**Values of mean nearest-neighbour distance, maximum zone-centre phonon frequency without LO shift and product of resistivity and mean free path for crystals of two elements**

We calculated mean nearest-neighbour distance, maximum zone-centre phonon frequency without LO shift and product of resistivity and mean free path for 15 crystals of two elements. The method was PBE and the program was VASP 6.6.1. The results are collected in the table below. One column needs no calculation at all. The mean atomic mass comes straight from the chemical formula.

| crystal | mean atomic mass (u) | mean nearest-neighbour distance (Å) | max. phonon at Γ, no LO shift (cm⁻¹) | resistivity × mean free path (×10⁻¹⁶ Ω m²) |
|---|---|---|---|---|
| TaN (NiAs type) | 97.5 | 2.22 | 650.0 | 28.98 |
| Al3Cu (Cu3Au type) | 36.1 | 2.78 | 324.6 | 6.11 |
| ZnCu (CsCl type) | 64.5 | 2.57 | 194.6 | 7.23 |
| Ti2N (rutile) | 36.6 | 2.08 | 628.9 | 13.06 |
| CaCd (CsCl type) | 76.2 | 3.34 | 139.3 | 10.99 |
| LaTe (rock salt) | 133.3 | 3.24 | 146.1 | 13.93 |
| Al3Co (P4/mmm) | 35.0 | 2.55 | 308.1 | 9.70 |
| NiRu (P4/mmm) | 79.9 | 2.60 | 228.1 | 4.46 |
| LuPd2 (I4/mmm) | 129.3 | 2.90 | 137.9 | 12.74 |
| Al5Ni (P4/mmm) | 32.3 | 2.67 | 305.3 | 8.06 |
| CuSn (NiAs type) | 91.1 | 2.64 | 220.1 | 9.09 |
| Ni3S2 (R32) | 48.0 | 2.26 | 341.6 | 19.26 |
| LaPd3 (Cu3Au type) | 114.5 | 2.99 | 146.9 | 19.24 |
| ScPt (CsCl type) | 120.0 | 2.86 | 156.9 | 7.52 |
| InSb (CsCl type) | 118.3 | 3.30 | 75.8 | 7.20 |

The largest product of resistivity and mean free path in this set belongs to TaN, and the smallest product of resistivity and mean free path belongs to NiRu. Their values are 28.98 ×10⁻¹⁶ Ω m² and 4.46 ×10⁻¹⁶ Ω m². The maximum zone-centre phonon frequency without LO shift and the product of resistivity and mean free path show no clear relation in this table.